Calculated values of the transverse speed of sound and elastic constant C33 for 18 crystals that contain hafnium are summarized below. The calculations used PBEsol as implemented in VASP.

| crystal | structure | transverse speed of sound (km/s) | C33 (GPa) |
|---|---|---|---|
| HfTiAg | I4mm | 2.27 | 157.3 |
| Hf2ZnCdO6 | R3 | 2.29 | 191.7 |
| ZrHfSn2O8 | P-4m2 | 2.60 | 222.1 |
| HfNbSi2 | R-3m | 2.72 | 184.2 |
| HfSiC2 | P6_3mc | 2.76 | 267.7 |
| HfNbW2N4 | P3m1 | 3.11 | 574.3 |
| Zr3HfO8 | P-4m2 | 3.21 | 318.8 |
| HfGeO4 | I4_1/a | 3.41 | 348.9 |
| ZrHf3Al2C2 | P3m1 | 3.48 | 261.2 |
| HfGe2SnO8 | I-4m2 | 3.49 | 433.3 |
| HfNbB2 | R-3m | 3.62 | 330.1 |
| HfNbMo2N4 | P3m1 | 3.77 | 585.9 |
| HfGeO4 | P-42_1m | 3.80 | 477.3 |
| Hf2TaC2N | P-3m1 | 3.84 | 521.4 |
| ZrHf2CN2 | I4mm | 4.06 | 573.0 |
| ZrHf2C3 | P-3m1 | 4.10 | 467.6 |
| Zr2HfNbN4 | P-6m2 | 4.18 | 555.2 |
| HfNbV2N4 | P3m1 | 4.46 | 663.7 |

A higher elastic constant C33 is mostly accompanied by a higher transverse speed of sound in this set, though not in every case. HfNbW2N4 runs against this trend. Its elastic constant C33 is higher than that of HfNbB2 (574.3 GPa against 330.1 GPa), yet its transverse speed of sound is lower (3.11 km/s against 3.62 km/s). Taking only the 6 crystals that contain nitrogen, the mean transverse speed of sound comes to 3.90 km/s. Over all other entries it is 3.15 km/s.